## Formation energy, mean nearest-neighbour distance and density across crystals that contain nickel

This entry records formation energy, mean nearest-neighbour distance and density for 11 crystals that contain nickel. None of the values are measured: each comes from a PW91 calculation in SIESTA.

| crystal | formation energy (eV/atom) | mean nearest-neighbour distance (Å) | density (g/cm³) |
|---|---|---|---|
| NiW (P4/mmm) | 0.0584 | 2.6656 | 15.0 |
| Ni2AuSn (Amm2) | 0.0432 | 2.6748 | 11.6 |
| NiCuPdSn (F-43m) | -0.1805 | 2.6843 | 9.7 |
| Ni4CuPdSn2 (R-3m) | -0.1307 | 2.5646 | 9.6 |
| Ni3Mo (Pmmn) | -0.1143 | 2.5179 | 9.5 |
| GaNiCuPd (F-43m) | -0.3000 | 2.5743 | 9.4 |
| NbNi6Mo (Pmm2) | -0.2234 | 2.5128 | 9.3 |
| HfNiSi (half-Heusler) | -0.7978 | 2.5087 | 9.1 |
| FeNi (R-3m) | -0.0134 | 2.5192 | 8.4 |
| Fe2Ni (cubic Laves) | 0.1759 | 2.4573 | 8.0 |
| Co2Ni2Si3Ge (Pm) | -0.4158 | 2.3014 | 6.5 |

Taken across the table, the crystals with the larger mean nearest-neighbour distance mostly show the higher density too. Compare NiCuPdSn and NiW. Although NiCuPdSn has the larger mean nearest-neighbour distance (2.6843 Å, with 2.6656 Å for NiW), its density is lower, at 9.7 g/cm³ against 15.0 g/cm³. For mean nearest-neighbour distance, the extremes are NiCuPdSn at 2.6843 Å and Co2Ni2Si3Ge at 2.3014 Å, the former being the largest and the latter the smallest in the set.

Calculations of this kind do not show whether all of these crystals can be made, and some exist only on paper.